## Calculated band gaps of crystals of space group Pm that contain nitrogen

The following table collects band gaps for 14 crystals of space group Pm that contain nitrogen. These are calculated values, obtained with PBEsol using GPAW. These calculations start from structures that had been relaxed with PBE, not with the method used for the values themselves. Unlike the other columns, the mean atomic mass does not come from the calculations but from the formula of each crystal. Measured band gaps are usually larger than those calculated with PBEsol.

| crystal | band gap (eV) | mean atomic mass (u) |
|---|---|---|
| Si3Pb3N8 | 0.00 | 58.4 |
| HfGe2N4 | 1.26 | 54.3 |
| Ti2WMoC2N2 | 0.00 | 53.4 |
| AlIn3N4 | 0.23 | 53.4 |
| GeSn2N4 | 0.20 | 52.3 |
| SiGe2Sn3N8 | 0.80 | 45.8 |
| Al2Ga2AsP2N | 0.00 | 43.0 |
| ScIn2BN4 | 0.83 | 42.7 |
| InAlN2 | 0.81 | 42.5 |
| Ga3AlN4 | 2.24 | 36.5 |
| Si3GeSn2N8 | 1.80 | 36.2 |
| ZrSi3Ge2N8 | 2.25 | 30.9 |
| Si5GeN8 | 3.87 | 23.2 |
| Al3BN4 | 4.13 | 18.5 |

If we compare the mean atomic mass with the band gap, we see a general tendency for a higher mean atomic mass to come with a smaller band gap. An exception is HfGe2N4. Its mean atomic mass (54.3 u) is higher than that of Al2Ga2AsP2N (43.0 u), while its band gap (1.26 eV) is larger than that of Al2Ga2AsP2N (0.00 eV).